The table below holds 21 crystals that contain calcium. Its columns give the Young's modulus and effective electron mass. The values come from calculations with PBEsol in VASP. Mean atomic mass needs no calculation of the crystal. The formula fixes it.

```
crystal                     Young's modulus (GPa)  mean atomic mass (u)  electron mass (mₑ)
Ca4SO3 (Pm-3m)                             153.13                  30.0               0.488
Ca3ZnO4 (Cmmm)                             148.35                  31.2               0.336
CaAl2S4 (spinel)                            41.94                  31.8               0.514
Ca3PN (Pm-3m)                              132.62                  33.0               0.270
CaS (rock salt)                            102.49                  36.1               0.397
Ca3CdO4 (Pm-3m)                            183.46                  37.1               0.232
CaZn3O4 (Pm-3m)                            202.61                  37.5               0.158
CaLaAlO4 (I4mm)                            232.29                  38.6               0.631
CaZn5O6 (R3)                                93.42                  38.6               0.200
Ca3SeS2 (P-3m1)                             96.19                  43.9               0.390
Ca2BrCl3 (P-6m2)                            19.54                  44.4               0.492
Ca2ZrSnS6 (P2_1/c)                          84.29                  48.2               0.492
CaZnAsF (P4/nmm)                            85.45                  49.8               0.235
Ca2SbCl (P3m1)                              25.45                  59.3               0.339
CaMg2CdSe4 (Cm)                             25.64                  64.6               0.185
Ca3PbSe4 (Pm-3m)                            78.98                  80.4               0.135
Ca2BiCl (P3m1)                              23.45                  81.1               0.233
CsCaBr3 (cubic perovskite)                  30.24                  82.5               0.326
BaSr2CaSb2O (I4mm)                          58.71                  87.5               0.187
CaHgAsI (Pmm2)                              12.13                 110.6               0.269
CaIn2Te4 (I-4)                              16.77                 111.4               0.273
```

Of all crystals in the table, CaLaAlO4 has the highest Young's modulus, at 232.29 GPa. The lowest Young's modulus belongs to CaHgAsI, at 12.13 GPa. Crystals with a higher mean atomic mass mostly have a lower Young's modulus. This is a tendency, not a strict rule. One exception is Ca3SeS2 against CaAl2S4. Ca3SeS2 has the higher mean atomic mass (43.9 u against 31.8 u). Yet its Young's modulus is higher: 96.19 GPa against 41.94 GPa. We see the same break with BaSr2CaSb2O and Ca2BrCl3. For BaSr2CaSb2O, the mean atomic mass is 87.5 u. For Ca2BrCl3, it is 44.4 u. So BaSr2CaSb2O has the higher mean atomic mass of the two. Still, its Young's modulus is higher: 58.71 GPa for BaSr2CaSb2O and 19.54 GPa for Ca2BrCl3. Compare Ca3ZnO4 with CaAl2S4. The mean atomic mass is almost equal, 31.2 u against 31.8 u. The Young's modulus, however, is 148.35 GPa against 41.94 GPa.